## Data brief on oxygen vacancies: outward shift of the neighbours and defect formation energy

This brief covers 18 oxygen vacancies. The outward shift of the neighbours and defect formation energy in the table come from my MACE-MPA-0 calculations in MACE 0.3.16.

| crystal | crystal structure | defect | mean outward shift of neighbours (Å) | defect formation energy (eV) |
|---|---|---|---|---|
| MgGeO3 | C2/m | O vacancy (next to 1 Ge and 2 Mg), cell of 29 atoms | 0.06 | 4.0 |
| LiAuO | Cmme | O vacancy, cell of 23 atoms | -0.20 | 2.4 |
| KTaO3 | cubic perovskite | O vacancy, cell of 34 atoms | 0.19 | 5.2 |
| HfSnO4 | Cmmm | O vacancy (next to 1 Hf and 2 Sn), +1.6% biaxial strain in the (100) plane, cell of 23 atoms | 0.07 | 4.5 |
| ZrHf2TiO8 | Cmm2 | O vacancy (site 2 of 4), cell of 23 atoms | 0.27 | 5.2 |
| GaInCu2O4 | P-3m1 | O vacancy (next to 1 Cu), cell of 31 atoms | -0.49 | 4.3 |
| ZrHfO4 | P-4m2 | O vacancy (10-fold site), +2.4% biaxial strain in the (001) plane, cell of 47 atoms | -0.02 | 4.4 |
| SiGe2SnO8 | C2/m | O vacancy (next to 2 Ge and 1 Si), cell of 35 atoms | 0.17 | 3.9 |
| BaSrSb4O12 | P2/m | O vacancy (site 3 of 4), cell of 35 atoms | 0.06 | 4.1 |
| BaO | NiAs type | O vacancy, cell of 35 atoms | 0.12 | 0.3 |
| LaYH2O4 | Pm | O vacancy (site 1 of 4), cell of 31 atoms | 0.15 | 5.4 |
| K3Ta2NbB2O12 | Amm2 | O vacancy (site 4 of 7), cell of 39 atoms | 0.05 | 5.0 |
| Ba3ZrTi2O9 | P-3m1 | O vacancy (next to 2 Ti), cell of 29 atoms | 0.19 | 4.9 |
| LuScSi2O7 | C2 | O vacancy (site 3 of 4), cell of 32 atoms | -0.37 | 5.8 |
| HfGeSn2O8 | Immm | O vacancy (next to 1 Hf and 2 Sn), cell of 23 atoms | 0.00 | 4.3 |
| Ba2CuO3 | Immm | O vacancy (next to 2 Cu), cell of 29 atoms | -0.04 | 1.9 |
| CuSnO2 | Pm | O vacancy (site 1 of 6), cell of 23 atoms | 0.12 | 2.6 |
| MgGa4CdO8 | F-43m | O vacancy (next to 1 Cd and 3 Ga), cell of 27 atoms | -0.11 | 4.2 |

The highest defect formation energy in the table belongs to the O vacancy in LuScSi2O7, at 5.8 eV, and the lowest to the O vacancy in BaO, at 0.3 eV. Sorting by outward shift of the neighbours does not bring the defect formation energy into any recognisable order. Averaged over the 4 crystals that contain barium, the defect formation energy is 2.8 eV, against 4.4 eV for the rest. Defect energies are for neutral defects, with atoms exchanged with the pure elements.